### Crystals that contain lithium: volume per atom, minimum optical phonon frequency and maximum zone-centre phonon frequency without LO shift

PBEsol calculations in the unnamed plane-wave code gave the volume per atom, minimum optical phonon frequency and maximum zone-centre phonon frequency without LO shift listed here for 12 crystals that contain lithium. Unlike the other columns, the mean atomic mass is taken from the formula.

| crystal | structure | volume per atom (Å³) | min. optical phonon at Γ (cm⁻¹) | mean atomic mass (u) | max. phonon at Γ, no LO shift (cm⁻¹) |
|---|---|---|---|---|---|
| CaLiPb | P-6m2 | 25.1 | 50 | 84.7 | 339.77 |
| Li2ZnGeTe2Se2 | P1 | 25.9 | 45 | 70.6 | 373.62 |
| LiGaSb | P6_3/mmc | 20.3 | 43 | 66.1 | 317.59 |
| LiScCo4Se8 | F-43m | 18.9 | 77 | 65.7 | 333.71 |
| Li2AuCl3 | P-3m1 | 17.9 | -91 | 52.9 | 374.22 |
| Li3W4O12 | Im-3m | 11.9 | -174 | 49.9 | 884.41 |
| LiLaO2 | P6_3/mmc | 17.5 | 21 | 44.5 | 851.01 |
| LiGaCo2O4 | C2/m | 9.4 | -89 | 32.3 | 543.36 |
| LiNbO3 | P4mm | 12.4 | 168 | 29.6 | 747.23 |
| Li2CuO2 | Immm | 9.7 | 237 | 21.9 | 615.22 |
| Li2NiO2 | Immm | 9.2 | 262 | 20.9 | 616.61 |
| Li12Sc4SO11 | Amm2 | 11.6 | -194 | 16.8 | 700.61 |

The minimum optical phonon frequency ranges from -194 cm⁻¹ for Li12Sc4SO11 to 262 cm⁻¹ for Li2NiO2. There is no clear link between minimum optical phonon frequency and maximum zone-centre phonon frequency without LO shift here.

In this table a negative frequency denotes an imaginary mode. Its presence means the structure is unstable as given.